Computed outward shift of the neighbours and defect formation energy for point defects in crystals that contain germanium

Below are 12 point defects in crystals that contain germanium with their outward shift of the neighbours and defect formation energy. We computed them with SevenNet-0, using SevenNet 0.13.0.

```
crystal,crystal structure,defect,mean outward shift of neighbours (Å),defect formation energy (eV)
SiGeN2O,P2_1,"O vacancy, cell of 29 atoms",-0.22,4.96
Mg2SiGeN4,Pc,"Ge-on-Mg antisite (site 2 of 2), cell of 32 atoms",0.09,3.45
SiGe3O8,C2,"O vacancy (site 1 of 4), cell of 23 atoms",-0.28,3.43
Si4Ge,R3m,"Ge vacancy (site 1 of 2), cell of 29 atoms",-0.28,2.28
Si9Ge,R3m,"Si vacancy (site 1 of 9), cell of 29 atoms",-0.59,1.36
Ge,P6_3/mmc,"Ge vacancy, cell of 47 atoms",-0.34,1.01
Ni8Si3Ge,Pm,"Ni vacancy (site 2 of 8), cell of 23 atoms",-0.02,0.89
Si2GeSn3,P3m1,"Ge vacancy, cell of 23 atoms",-0.36,0.87
GeP,–,"Ge-on-P antisite (site 3 of 3), sheet, cell of 36 atoms",0.01,0.45
GeSn3O8,P2/m,"Ge-on-Sn antisite (site 1 of 2), cell of 24 atoms",-0.11,0.41
Si3Ge7,R3m,"Ge-on-Si antisite (site 3 of 3), cell of 40 atoms",0.04,0.02
W2Si3Ge,P2/m,"Si-on-Ge antisite, cell of 24 atoms",-0.03,-0.62
```

The outward shift of the neighbours and the defect formation energy show no clear relation in this table.

The defects are neutral. Their energies are for atoms exchanged with the pure elements.